Computed maximum gap near the Fermi level and distance to the site's neighbours for point defects in crystals that contain selenium

PBEsol calculations performed in VASP 6.6.1 provide the maximum gap near the Fermi level and distance to the site's neighbours of the 8 point defects in crystals that contain selenium collected here.

| crystal | crystal structure | defect | max. gap near the Fermi level (eV) | mean distance to neighbours (Å) |
|---|---|---|---|---|
| Bi2SeO2 | I4/mmm | N-doped, cell of 25 atoms | 0.646 | 2.25 |
| Al2TeSe | – | P-doped, sheet, cell of 36 atoms | 1.267 | 2.37 |
| MgCd3Se2S2 | Cmm2 | Al-doped, cell of 32 atoms | 1.091 | 2.37 |
| MgSc2Se4 | I4_1/amd | Cu-doped, cell of 28 atoms | 0.687 | 2.41 |
| Ga4Te2SeS | – | 12.5% Ge, sheet | 0.734 | 2.58 |
| AlCuSe2 | I-42d | Cl-doped, cell of 32 atoms | 0.641 | 3.01 |
| Sb2Te2Se | – | 14.3% Br, sheet | 0.755 | 3.04 |
| K4TeSe | R-3m | 14.3% I | 1.843 | 3.64 |

The largest distance to the site's neighbours in the table belongs to K4TeSe with 14.3% I (3.64 Å), the smallest distance to the site's neighbours to N-doped Bi2SeO2 (2.25 Å). The distance to the site's neighbours shows no systematic dependence on the maximum gap near the Fermi level for these crystals. Although the maximum gap near the Fermi level of N-doped Bi2SeO2, 0.646 eV, is almost equal to that of Cl-doped AlCuSe2, 0.641 eV, their distances to the site's neighbours differ clearly, at 2.25 Å and 3.01 Å.